## Crystals of space group Imm2 that contain phosphorus, lattice parameter a, band gap and density

Here are lattice parameter a, band gap and density for 6 crystals of space group Imm2 that contain phosphorus. All values come from rSCAN calculations run in VASP.

```
crystal      a (Å)  band gap (eV)  density (g/cm³)
Al2GaAsP2   3.9154           1.77              3.4
AlGa2P3     3.8576           1.91              3.5
P3N5        2.6077           3.22              3.7
Al2GaSbP2   4.0291           1.06              3.7
Ga7As2P3N2  3.7237           0.23              5.0
In7As2P3N2  4.0420           0.00              5.5
```

Of all crystals in the table, In7As2P3N2 has the largest lattice parameter a (4.0420 Å) and P3N5 the smallest lattice parameter a (2.6077 Å). Band gap and lattice parameter a tend to move in opposite directions here: where the band gap is larger, the lattice parameter a is mostly smaller. Not every pair follows it. For Al2GaAsP2 the band gap is 1.77 eV and for Ga7As2P3N2 it is 0.23 eV, but the lattice parameter a of Al2GaAsP2 (3.9154 Å) is larger than that of Ga7As2P3N2 (3.7237 Å).